In this example, 7 crystals that contain scandium are compared. Their minimum direct gap and effective hole mass were calculated with LDA, using GPAW. A different method, PBE+D3(BJ), had been used to relax the crystal structures before these calculations were made. The mean atomic mass in the table is not a result of the calculations. It follows directly from the formula.

```
crystal        structure  mean atomic mass (u)  minimum direct gap (eV)  hole mass (mₑ)
LuScI2O2            P4mm                    84                      2.7            0.62
Sc2SeS2            P-3m1                    47                      1.5            1.24
ScAgBr4             P2/m                    79                      1.2            0.94
Sc2Sb2Te3S3           Cm                    81                      0.8            0.38
ScBi2SbTe4Se2         Pm                   125                      0.7            0.17
ScAuBr4             C2/m                    94                      0.7            0.96
ScSbTe2Se             Cm                   100                      0.5            0.54
```

It can be seen that minimum direct gap and mean atomic mass mostly run in opposite directions: the crystals with a larger minimum direct gap usually have a lower mean atomic mass. The trend does not hold everywhere. Compared with ScAgBr4, LuScI2O2 has a larger minimum direct gap (2.7 eV against 1.2 eV), but its mean atomic mass is higher (84 u against 79 u). For LuScI2O2, the minimum direct gap is largest in the table, at 2.7 eV. For ScSbTe2Se, it is smallest, at 0.5 eV.